**Values of change in volume per atom, distance to the site's neighbours and substitution energy for bismuth-doped crystals**

For 11 bismuth-doped crystals, the change in volume per atom, distance to the site's neighbours and substitution energy were computed with PET-OMAD-S using UPET 0.3.1, and the results are given in the table.

| crystal | crystal structure | defect | change in volume (%) | mean distance to neighbours (Å) | substitution energy (eV) |
|---|---|---|---|---|---|
| Sn2TeS | R-3m | Bi-doped, cell of 28 atoms | 0.5 | 2.9884 | 0.4 |
| Pb2SeS | R-3m | Bi-doped, +1.5% biaxial strain in the (0001) plane, cell of 28 atoms | -0.4 | 2.9035 | 0.6 |
| HfSnTe2S2 | Imma | Bi-doped, cell of 24 atoms | 11.6 | 2.7818 | 0.7 |
| MgSc2Se4 | I4_1/amd | Bi-doped, cell of 28 atoms | 2.8 | 2.7438 | 2.9 |
| ZnHg2Te3 | Cm | Bi-doped, cell of 24 atoms | 0.4 | 2.7311 | 1.2 |
| ZnS | R3m | Bi-doped, cell of 30 atoms | 3.8 | 2.6877 | 2.7 |
| Si7Ge3Sn2 | P3m1 | Bi-doped, cell of 36 atoms | 0.7 | 2.6519 | 0.9 |
| MoP | WC type | Bi-doped, cell of 36 atoms | 2.7 | 2.6308 | 4.4 |
| Zr2Hf2CN3 | P3m1 | Bi-doped, cell of 32 atoms | 2.3 | 2.4344 | 6.7 |
| TaW2N3 | R32 | Bi-doped, +2% biaxial strain in the (0001) plane, cell of 24 atoms | 2.9 | 2.4283 | 6.3 |
| SiC | P3m1 | Bi-doped, cell of 40 atoms | 3.2 | 2.1317 | 5.4 |

- At 6.7 eV, Bi-doped Zr2Hf2CN3 has the highest substitution energy in the table, and Bi-doped Sn2TeS, at 0.4 eV, has the lowest.
- There is a general tendency for the distance to the site's neighbours to be smaller when the substitution energy is higher.
- The tendency does not hold for Bi-doped MgSc2Se4 and Bi-doped Si7Ge3Sn2: Bi-doped MgSc2Se4 has the higher substitution energy of the two, 2.9 eV against 0.9 eV, but its distance to the site's neighbours, 2.7438 Å, is larger than that of Bi-doped Si7Ge3Sn2, 2.6519 Å.
- The 3 crystals that contain tin have a mean substitution energy of 0.7 eV, compared with 3.8 eV for the rest.

All defects considered are neutral. Their energies are given for atoms exchanged with the pure elements.